# Crystals that contain tungsten: minimum direct gaps

This table lists the minimum direct gaps of 7 crystals that contain tungsten, which I calculated with G0W0@PBEsol in VASP 6.6.1. The structures used here had already been relaxed with r2SCAN+rVV10. The mean atomic mass follows from the chemical formula alone, so it is not a computed result.

| crystal | structure | minimum direct gap (eV) | mean atomic mass (u) |
|---|---|---|---|
| W2MoO6 | P3m1 | 2.05 | 62.18 |
| WMo3S8 | Pmm2 | 2.01 | 60.68 |
| WTe2 | P6_3/mmc | 1.28 | 146.35 |
| WMo3Se8 | Pmm2 | 1.61 | 91.95 |
| WS2 | P6_3/mmc | 2.28 | 82.65 |
| WSe2 | P6_3/mmc | 1.93 | 113.93 |
| W2TeSe3 | P3m1 | 1.51 | 122.03 |

Most crystals with a larger minimum direct gap come out with a lower mean atomic mass. Against this tendency, the mean atomic mass of WS2 (82.65 u) is higher than that of WMo3S8 (60.68 u), although WS2 has a larger minimum direct gap (2.28 eV against 2.01 eV).